For 7 crystals that contain magnesium, the transverse speed of sound, shear modulus, volume per atom and elastic constant C44 were calculated with MACE-MPA-0, using MACE. The results are gathered in the table below.

| crystal | structure | transverse speed of sound (km/s) | shear modulus (GPa) | volume per atom (Å³) | C44 (GPa) |
|---|---|---|---|---|---|
| BaMgC2O6 | R-3m | 2.97 | 32.31 | 12.8 | 18.3 |
| MgGeAs2 | I-42d | 2.24 | 19.97 | 25.6 | 29.2 |
| Mg4Si3SnN8 | P3m1 | 3.63 | 47.21 | 12.0 | 43.5 |
| MgScGa3CdO8 | R3m | 3.35 | 58.90 | 11.7 | 50.2 |
| MgScGaO4 | R3m | 3.91 | 63.46 | 11.6 | 69.0 |
| MgCo6Si6 | P6/mmm | 3.95 | 91.16 | 11.9 | 74.7 |
| Mg4SiGeO8 | F-43m | 5.15 | 100.99 | 10.1 | 112.8 |

The volume per atom of MgGeAs2, 25.6 Å³, is the largest in the table, while that of Mg4SiGeO8, 10.1 Å³, is the smallest. Crystals with a higher shear modulus tend to have a smaller volume per atom. We should not read too much into this tendency. For MgCo6Si6 the shear modulus is 91.16 GPa and for MgScGa3CdO8 it is 58.90 GPa, so MgCo6Si6 has the higher shear modulus. Its volume per atom, however, is larger, at 11.9 Å³ against 11.7 Å³. Among the crystals, 4 contain oxygen. Their mean volume per atom is 11.6 Å³, against 16.5 Å³ for the other crystals.